## Comparing crystals with the cubic Laves structure by mean nearest-neighbour distance and formation energy

Each row of the table is one of 11 crystals with the cubic Laves structure, with its mean nearest-neighbour distance and formation energy as obtained from PET-OMat-S calculations in UPET.

| crystal | mean nearest-neighbour distance (Å) | formation energy (eV/atom) |
|---|---|---|
| ZrW2 | 2.8655 | −0.1340 |
| LaRu2 | 2.8807 | −0.0911 |
| Au2Pb | 3.0326 | −0.0859 |
| BaRh2 | 2.9739 | −0.0509 |
| NbCr2 | 2.5994 | −0.0432 |
| ThMg2 | 3.1975 | 0.0112 |
| KP2 | 2.9392 | 0.0459 |
| Cu2Sn | 2.7169 | 0.0534 |
| TiV2 | 2.6596 | 0.0743 |
| Au2Ge | 2.9306 | 0.1899 |
| Au2P | 2.8884 | 0.6107 |

Looking at the mean nearest-neighbour distance column, ThMg2 comes out on top with 3.1975 Å and NbCr2 at the bottom with 2.5994 Å. For these crystals, the formation energy does not follow the mean nearest-neighbour distance in any clear way.